Computed elastic constant C33, elastic constant C13, elastic constant C11 and formation energy across a set of crystals that contain tin

The table below lists the elastic constant C33, elastic constant C13, elastic constant C11 and formation energy of 12 crystals that contain tin, all calculated with PET-OMAD-S in UPET 0.3.1.

| crystal | C33 (GPa) | C13 (GPa) | C11 (GPa) | formation energy (eV/atom) |
|---|---|---|---|---|
| Si3SnC4 (R3m) | 454.41 | 66.76 | 383.55 | 0.112 |
| Ta3GeSnC3 (R3m) | 306.12 | 131.85 | 218.42 | 0.391 |
| Si2GeSnC2 (P3m1) | 272.56 | 66.80 | 198.34 | 0.357 |
| Si6SnC (R3m) | 164.15 | 51.50 | 177.42 | 0.239 |
| CdSnP2 (R3m) | 99.20 | 34.10 | 96.81 | −0.023 |
| Si2SnPb (P3m1) | 104.58 | 28.69 | 86.83 | 0.304 |
| Si3Sn5 (P3m1) | 98.49 | 32.55 | 77.04 | 0.150 |
| CdSnAs2 (I-42d) | 73.41 | 43.31 | 75.81 | −0.087 |
| Ge5Sn7 (P3m1) | 89.98 | 28.34 | 72.36 | 0.056 |
| ZnSnTe2 (R-3m) | 76.28 | 38.92 | 70.70 | −0.234 |
| SiGe4Sn8Pb3 (P3m1) | 80.44 | 26.17 | 67.31 | 0.136 |
| Na2BeSnSe4 (I-42m) | 70.07 | 25.15 | 43.50 | −0.693 |

Across the table, the formation energy ranges from −0.693 eV/atom for Na2BeSnSe4 to 0.391 eV/atom for Ta3GeSnC3. Crystals with a higher formation energy tend to have a higher elastic constant C33 as well.

One deviation concerns Si2SnPb and Si3SnC4, where the formation energy is higher for Si2SnPb (0.304 eV/atom, compared with 0.112 eV/atom for Si3SnC4) but the elastic constant C33 of Si2SnPb (104.58 GPa) is lower than that of Si3SnC4 (454.41 GPa). Another exception concerns SiGe4Sn8Pb3 and CdSnP2: SiGe4Sn8Pb3 has the higher formation energy of the two (0.136 eV/atom versus −0.023 eV/atom), yet its elastic constant C33 (80.44 GPa) is lower than that of CdSnP2 (99.20 GPa). The 4 crystals that contain carbon have a mean formation energy of 0.275 eV/atom, compared with −0.049 eV/atom for the rest.